For 13 crystals of the NiAs type I computed the Fermi velocity and lattice parameter c with LDA in CP2K, and the results are collected in the table below.

| crystal | mean Fermi velocity (×10⁵ m/s) | c (Å) |
|---|---|---|
| SiSn | 10.5 | 6.99 |
| NiS | 3.5 | 4.96 |
| ScTe | 3.2 | 6.86 |
| CuTe | 7.9 | 5.23 |
| MoSb | 3.9 | 5.17 |
| MoN | 7.1 | 5.63 |
| VAs | 2.2 | 6.47 |
| TiSe | 2.4 | 6.67 |
| TiS | 2.8 | 6.33 |
| TiN | 4.1 | 5.11 |
| FeAs | 3.2 | 4.80 |
| CoSi | 5.4 | 4.94 |
| MnAs | 3.5 | 5.31 |

Comparing the Fermi velocity with the lattice parameter c row by row, no consistent pattern shows up.